# Crystals that contain tin compared by minimum direct gap and effective hole mass

Here we compare 6 crystals that contain tin by their minimum direct gap and effective hole mass. The values are not measured but calculated, with LDA in SIESTA. The geometries were not relaxed with the method used here but beforehand with PBE+D3(BJ). The mean atomic mass is not a result of the calculations. It follows directly from the chemical formula.

```
crystal            minimum direct gap (eV)  mean atomic mass (u)  hole mass (mₑ)
ZrSn2Se5S (P3m1)                     0.770                  84.0             0.5
ZrSn3Se6S2 (P3m1)                    0.810                  82.1             0.5
PtSn2SeS5 (P3m1)                     1.184                  74.6             1.0
ZnSnO2 (P4mm)                        1.767                  54.0             1.0
MgSnO2 (Amm2)                        1.301                  43.8             0.6
ZrGe2SnO8 (Pmm2)                     0.678                  40.3             1.7
```

Looking down the column for minimum direct gap, we find the largest value for ZnSnO2 (1.767 eV) and the smallest for ZrGe2SnO8 (0.678 eV). Knowing the mean atomic mass of a crystal in this table tells us little about its minimum direct gap. Dividing the table into the 3 crystals that contain zirconium and those that do not gives mean minimum direct gap values of 0.753 eV and 1.417 eV respectively.